**Calculated work function, density of states near the Fermi level and surface energy for films with (010) faces**

This table holds calculated values of work function, density of states near the Fermi level and surface energy for 15 films with (010) faces. The calculations used PBE and were run in VASP.

```
crystal         crystal structure    film  work function (eV)  DOS within 0.2 eV of the Fermi level (states/eV per atom)  surface energy (J/m²)
Ta5NbC6(010)                 C2/m  14.3 Å               4.101                                                       0.39                  3.242
WMoC(010)                  Pna2_1   9.1 Å               4.268                                                       0.61                  3.047
ZrTiW2C4(010)                C2/m   6.2 Å               3.883                                                       0.49                  2.831
TaNbCN(010)                    Cm   9.0 Å               4.163                                                       0.57                  2.697
ZrTi5N6(010)                 C2/m  13.7 Å               3.175                                                       0.43                  2.646
TiW(010)                     Cmmm  13.7 Å               4.575                                                       1.49                  2.435
ScCoSi(010)                  Pnma   8.0 Å               4.074                                                       0.86                  2.070
CoNiSiGe(010)              Pmn2_1  16.0 Å               4.678                                                       0.64                  2.027
Hf2Nb3(010)                  Fmmm   7.4 Å               4.420                                                       1.54                  1.725
Zr2SiGe(010)               P2_1/m   3.9 Å               3.878                                                       0.69                  1.687
ZrNbZn2(010)                 Amm2   6.3 Å               3.592                                                       1.08                  1.564
YVSi2(010)                 Pmc2_1  10.7 Å               3.162                                                       0.87                  1.370
Al2Ni3Sb2(010)                 Cm   3.9 Å               4.468                                                       0.68                  1.113
Ni3Te2(010)                P2_1/m   3.8 Å               4.661                                                       0.89                  0.686
TiNbO4(010)                  Cmmm  13.6 Å               4.423                                                       0.59                  0.413
```

Sorting the crystals by work function gives no recognizable pattern in the density of states near the Fermi level.